**Results for crystals of three elements: mean nearest-neighbour distance and elastic constant C13**

The table lists the mean nearest-neighbour distance and elastic constant C13 of 10 crystals of three elements, as calculated at the PET-MAD-S 1.6 level with UPET.

| crystal | structure | mean nearest-neighbour distance (Å) | C13 (GPa) |
|---|---|---|---|
| GaIn2N3 | I-4m2 | 2.064 | 126.37 |
| Ga2CS | P3m1 | 2.066 | 31.10 |
| Rb2MgF4 | I4/mmm | 2.245 | 24.28 |
| Li2HCl | R-3m | 2.320 | 7.57 |
| Si7Ge2Sn | R3m | 2.383 | 38.14 |
| ZnCd2S3 | I-4m2 | 2.446 | 57.00 |
| HfPdGe | P4/nmm | 2.609 | 107.76 |
| HfNbGe2 | P4/mmm | 2.657 | 34.59 |
| Ti3Al2W | P4/mmm | 2.739 | 90.78 |
| Ca2Ga3Pb3 | P-4m2 | 3.235 | 31.03 |

From the values obtained, no clear connection between the elastic constant C13 and the mean nearest-neighbour distance is found.